# Work function and density of states near the Fermi level of films with (0001) faces

I calculated the work function and density of states near the Fermi level of 7 films with (0001) faces with rSCAN, running GPAW, and set out the values in the table below. Before these calculations, I relaxed the structures with a different method, PBE.

```
crystal       crystal structure    film  work function (eV)  DOS within 0.2 eV of the Fermi level (states/eV per atom)
NbCo3(0001)            P6_3/mmc   6.2 Å                 5.1                                                        1.7
TaGe2(0001)              P6_222  13.6 Å                 4.5                                                        0.6
Co(0001)                    hcp  12.1 Å                 5.1                                                        0.6
Cu(0001)                    hcp  14.9 Å                 5.0                                                        0.3
Mg3Au(0001)            P6_3/mmc  17.1 Å                 3.4                                                        0.3
Pt2Si3(0001)           P6_3/mmc  18.2 Å                 4.4                                                        0.3
LiAg2(0001)               P-3m1  13.7 Å                 4.0                                                        0.3
```

By and large, density of states near the Fermi level and work function move in the same direction in this table. I note an exception in TaGe2(0001) and Cu(0001). Although TaGe2(0001) has a higher density of states near the Fermi level (0.6 states/eV per atom) than Cu(0001) (0.3 states/eV per atom), its work function of 4.5 eV is smaller than the 5.0 eV found for Cu(0001).